Density of states near the Fermi level and substitution energy of point defects in crystals that contain tungsten

The density of states near the Fermi level and substitution energy in the following table were computed in GPAW 26.7.0 with PBE, for 11 point defects in crystals that contain tungsten.

```
crystal  crystal structure                             defect  DOS within 0.4 eV of the Fermi level (states/eV per atom)  substitution energy (eV)
HfWN2                P-6m2          C-doped, cell of 36 atoms                                                      0.321                      0.32
WGe2                I4/mmm         Ga-doped, cell of 27 atoms                                                      0.289                     -0.21
Al5W                P6_322         Ga-doped, cell of 36 atoms                                                      0.186                      0.30
ZrHfW4               F-43m         Mo-doped, cell of 24 atoms                                                      0.507                      1.63
WMoTe4                   –  In-doped, sheet, cell of 36 atoms                                                      0.340                      1.97
TiTaWC3               I4mm          V-doped, cell of 30 atoms                                                      0.351                      0.46
Al10WMo               P312         Pb-doped, cell of 36 atoms                                                      0.212                      2.51
Ti9WGe6               Amm2         Sb-doped, cell of 32 atoms                                                      0.833                      0.90
TiAl6W                C2/m         Ge-doped, cell of 24 atoms                                                      0.346                      0.79
CoWP                  Pnma         Mn-doped, cell of 24 atoms                                                      0.664                      0.03
WSi2                I4/mmm         Ni-doped, cell of 27 atoms                                                      0.329                      1.22
```

The substitution energy does not follow the density of states near the Fermi level in any obvious pattern here. The lowest substitution energy belongs to Ga-doped WGe2, at -0.21 eV. The highest belongs to Pb-doped Al10WMo, at 2.51 eV.